Below are density, mean nearest-neighbour distance and maximum atomic spin moment of 18 crystals that contain vanadium. None of the values is measured. They were computed in VASP with PBEsol. Unlike the other columns, the mean atomic mass is taken from the formula.

```
crystal        structure  density (g/cm³)  mean nearest-neighbour distance (Å)  mean atomic mass (u)  max. spin moment of an atom (μB)
TiVCrN3            P-3m1             6.12                                 2.05                  32.1                             2.114
V2O3                Ia-3             4.96                                 1.95                  30.0                             1.939
YVO3                Imma             5.65                                 2.02                  37.6                             1.767
VFe7B4              Cmm2             7.74                                 2.12                  40.4                             1.695
TiV2RuO6              R3             5.81                                 1.95                  34.7                             1.661
NbVO4               Pmma             3.27                                 1.86                  34.6                             1.517
TaVTe4              P2/m             8.15                                 2.71                 123.7                             1.200
VZnCu2S4             I-4             4.30                                 2.25                  46.5                             1.072
ZrV3O8              C2/m             4.95                                 1.92                  31.0                             1.044
TiV3Co8Sn4         Pm-3m             9.03                                 2.57                  71.7                             1.004
VPtSi       half-Heusler             9.53                                 2.49                  91.4                             1.001
HfV              WC type            10.75                                 2.84                 114.7                             0.976
VTlAgF6            F-43m             5.21                                 2.04                  53.0                             0.967
LiVPO5              Pnma             3.36                                 1.63                  21.1                             0.967
VGaCo2           Heusler             8.63                                 2.46                  59.6                             0.896
NbVWMoO10           Pmm2             5.13                                 1.77                  41.7                             0.647
Ti6VSiC4           P-6m2             4.82                                 2.20                  34.5                             0.542
Ba3Sr3V2N6           P-6             4.67                                 2.17                  61.5                             0.312
```

The trend is positive. A higher mean atomic mass usually comes with a larger mean nearest-neighbour distance. The trend fails for NbVWMoO10 and TiVCrN3. By mean atomic mass, NbVWMoO10 is ahead: 41.7 u against 32.1 u. By mean nearest-neighbour distance, the result is smaller for NbVWMoO10: 1.77 Å against 2.05 Å.